Table of calculated shear modulus and linear thermal expansion coefficient at 300 K for crystals of space group Pa-3

All values of shear modulus and linear thermal expansion coefficient at 300 K in the table refer to 13 crystals of space group Pa-3 and were computed with UPET at the PET-OMAD-S level.

| crystal | shear modulus (GPa) | linear thermal expansion at 300 K (×10⁻⁶/K) |
|---|---|---|
| CuS2 | 30 | 14.0 |
| CuSe2 | 23 | 12.5 |
| CoSe2 | 73 | 11.5 |
| PdSb2 | 34 | 10.5 |
| PtBi2 | 27 | 10.4 |
| RhSe2 | 49 | 10.2 |
| FeS2 | 129 | 8.6 |
| PtSb2 | 51 | 7.9 |
| OsSe2 | 98 | 7.9 |
| PtAs2 | 77 | 7.8 |
| RuTe2 | 70 | 7.4 |
| GeO2 | 151 | 6.9 |
| PtP2 | 99 | 5.4 |

In general, a higher shear modulus goes along with a smaller linear thermal expansion coefficient at 300 K in this set. Not all pairs follow the trend. For FeS2, the shear modulus is higher than for RuTe2 (129 GPa against 70 GPa), while the linear thermal expansion coefficient at 300 K of FeS2 (8.6 ×10⁻⁶/K) is larger than that of RuTe2 (7.4 ×10⁻⁶/K). Replacing one element by its heavier group neighbour lowers the shear modulus at each step of the series PtP2 99 GPa, PtAs2 77 GPa, PtSb2 51 GPa, PtBi2 27 GPa.